# Crystals that contain bromine compared by band gap, density and volume per atom

Calculations with PBEsol in VASP give the band gap, density and volume per atom of the 13 crystals that contain bromine collected in the table. The mean atomic mass needs no calculation of this kind, since it follows from the formula alone.

```
crystal              structure  band gap (eV)  density (g/cm³)  volume per atom (Å³)  mean atomic mass (u)
Cs3NaIBrCl2             P4/mmm           3.57              3.3                43.476                    87
Cs2Pb2Br3Cl3              Fmmm           1.50              4.5                37.903                   103
CsCaBr3       cubic perovskite           4.39              3.8                36.003                    83
SrBrCl                    Cmmm           4.76              3.2                35.296                    68
Cd2BiBr                   P3m1           0.00              6.1                35.108                   128
NaBr2Cl                 P4/mmm           1.05              2.9                31.485                    55
La3GaBr3                 Pm-3m           0.00              5.5                31.463                   104
KYBr2Cl2                   R3m           4.00              3.3                29.662                    60
CsCuBr3                 C222_1           0.26              4.9                29.576                    87
Na2IBr                  P4/mmm           3.75              3.6                29.503                    63
Mg4AsBr4Cl                 P-6           1.85              3.2                27.474                    53
Ba2Hf2P3Br3              P-6m2           0.00              6.1                26.324                    96
LiBr                  wurtzite           4.83              2.9                24.505                    43
```

Crystals with a higher mean atomic mass mostly have a higher density as well. Compare SrBrCl with KYBr2Cl2. The mean atomic mass of SrBrCl is 68 u, that of KYBr2Cl2 60 u, and yet the density of SrBrCl (3.2 g/cm³) is lower than that of KYBr2Cl2 (3.3 g/cm³).

SrBrCl is the less dense of the two even though its atoms are heavier. This is because they take up more room, 35.296 Å³ per atom against 29.662 Å³ for KYBr2Cl2, and density is the mean atomic mass divided by the volume per atom. Among the crystals listed, 6 contain chlorine. Their density averages 3.4 g/cm³, compared with 4.7 g/cm³ for the others.